Change in volume per atom and distance to the site's neighbours across point defects in crystals that contain cadmium

These are calculated values, not measured ones: change in volume per atom and distance to the site's neighbours for 8 point defects in crystals that contain cadmium, computed with r2SCAN using the unnamed code.

```
crystal	crystal structure	defect	change in volume (%)	mean distance to neighbours (Å)
CdS	zinc blende	Hf-doped, cell of 32 atoms	1.35	2.4471
BeCdGe2P4	I-4	Sn-doped, cell of 40 atoms	1.20	2.5178
Ga4CdSb4Se	R3m	Bi-doped, cell of 40 atoms	1.18	2.7590
Zn4CdTe4Se	Imm2	Sb-doped, cell of 50 atoms	0.93	2.9779
ZnCd5Te5S	P3m1	In-doped, cell of 36 atoms	0.85	2.8210
ZrCdSeC	P3m1	Hf-doped, cell of 36 atoms	-0.10	1.9589
ZnCd5Hg2Se8	Cm	As-doped, cell of 32 atoms	-0.27	2.5829
CdAg2SiS4	Pmn2_1	Zn-doped, cell of 32 atoms	-1.78	2.3668
```

Zn-doped CdAg2SiS4 sits at the low end with a change in volume per atom of -1.78 %, and Hf-doped CdS at the high end with 1.35 %. The distance to the site's neighbours does not follow the change in volume per atom in any clear way across these crystals.